Values of net spin moment per atom, density of states near the Fermi level, work function and surface energy are given for 9 films with (110) faces. All were calculated with PBE in VASP.

```
crystal	crystal structure	film	net moment per atom (μB)	DOS within 0.2 eV of the Fermi level (states/eV per atom)	work function (eV)	surface energy (J/m²)
CrS2(110)	I-42d	9.0 Å	0.67	0.36	5.50	0.264
Fe2CoCu(110)	Pmmm	8.3 Å	1.74	1.03	4.80	1.968
ZnFeCo2(110)	P4/mmm	8.1 Å	1.33	1.00	4.77	1.969
VNiSi(110)	half-Heusler	7.8 Å	0.00	0.61	4.77	1.920
Fe2CoNi(110)	P4/mmm	3.6 Å	2.07	1.32	4.67	2.305
MnZnPd2(110)	Pmmm	6.7 Å	1.12	0.42	4.61	1.221
FePd(110)	P4/mmm	5.7 Å	1.73	1.00	4.58	1.773
Ni(110)	fcc	11.2 Å	0.67	1.84	4.50	2.297
TiCo(110)	CsCl type	8.4 Å	0.11	0.84	4.07	1.831
```

- Where the density of states near the Fermi level is higher, the surface energy is mostly higher as well.
- An exception is FePd(110): its density of states near the Fermi level is higher than that of VNiSi(110) (1.00 states/eV per atom against 0.61 states/eV per atom), but its surface energy is lower (1.773 J/m² against 1.920 J/m²).
- Averaged over the 3 crystals that contain nickel, the surface energy is 2.174 J/m². Over the others it is 1.504 J/m².
- The surface energy is highest for Fe2CoNi(110) (2.305 J/m²) and lowest for CrS2(110) (0.264 J/m²).